For 11 films with (110) faces, the work function, surface energy, net spin moment per atom and density of states near the Fermi level given in the table were obtained from PBEsol calculations performed with Quantum ESPRESSO.

```
crystal       crystal structure    film  work function (eV)  surface energy (J/m²)  net moment per atom (μB)  DOS within 0.2 eV of the Fermi level (states/eV per atom)
Mn2CoAu(110)             P4/mmm   8.4 Å               4.680                    1.9                       2.3                                                       0.61
Mn2PdPt(110)               Pmmm   8.9 Å               4.705                    1.6                       2.2                                                       0.46
FeNi(110)                P4/mmm   8.8 Å               4.707                    2.8                       1.7                                                       0.85
MnAu2(110)               I4/mmm  11.8 Å               4.872                    1.2                       1.4                                                       0.45
MnCoSn2(110)            Heusler   8.9 Å               4.357                    0.4                       1.0                                                       0.64
FeB(110)               I4_1/amd   5.1 Å               5.314                    2.6                       0.8                                                       0.67
Al2FeIr(110)            Heusler   8.3 Å               4.874                    2.4                       0.3                                                       0.90
CoAg2Sn(110)              F-43m   4.5 Å               4.380                    0.9                       0.3                                                       1.13
VNiP(110)          half-Heusler   5.7 Å               4.635                    1.6                       0.3                                                       0.93
NiMoSi(110)        half-Heusler   7.8 Å               4.794                    2.0                       0.2                                                       1.12
Ta2CoMo(110)            Heusler   8.8 Å               4.713                    2.7                       0.1                                                       0.87
```

In general, a higher density of states near the Fermi level goes along with a smaller net spin moment per atom in this set. This trend does not hold for every pair, however. Of CoAg2Sn(110) and Ta2CoMo(110), CoAg2Sn(110) has the higher density of states near the Fermi level (1.13 states/eV per atom against 0.87 states/eV per atom), yet its net spin moment per atom (0.3 μB) is larger than that of Ta2CoMo(110) (0.1 μB). An additional exception appears for Mn2CoAu(110) and MnAu2(110), where the higher density of states near the Fermi level belongs to Mn2CoAu(110) (0.61 states/eV per atom, as opposed to 0.45 states/eV per atom) even though the net spin moment per atom of Mn2CoAu(110) is larger (2.3 μB compared with 1.4 μB). The density of states near the Fermi level ranges from 0.45 states/eV per atom for MnAu2(110) to 1.13 states/eV per atom for CoAg2Sn(110).